Calculated values of density and band gap for crystals that contain lanthanum

We calculated the density and band gap of 6 crystals that contain lanthanum with MS1 in VASP 6.6.1. The table reports the results.

\begin{tabular}{lrr}
\hline
crystal & density (g/cm³) & band gap (eV) \\
\hline
LaNbS4 (C2/c) & 4.19 & 0.818 \\
La2TaNbS8 (C2) & 4.70 & 0.911 \\
LaAlSe3 (R-3c) & 5.56 & 0.992 \\
LaCuO2 (R-3m) & 5.36 & 2.841 \\
La2O3 (P-3m1) & 6.59 & 4.230 \\
LaAlO3 (R-3c) & 6.48 & 4.545 \\
\hline
\end{tabular}

The density is highest for La2O3 (6.59 g/cm³). It is lowest for LaNbS4 (4.19 g/cm³). On the whole, the crystals with the higher density are also those with the larger band gap. LaAlSe3 and LaCuO2 form an exception. The density of LaAlSe3 (5.56 g/cm³) is higher than that of LaCuO2 (5.36 g/cm³). Even so, the band gap of LaAlSe3 (0.992 eV) is smaller than that of LaCuO2 (2.841 eV). For the 3 crystals that contain oxygen, the mean density is 6.14 g/cm³. It is 4.82 g/cm³ for all other crystals.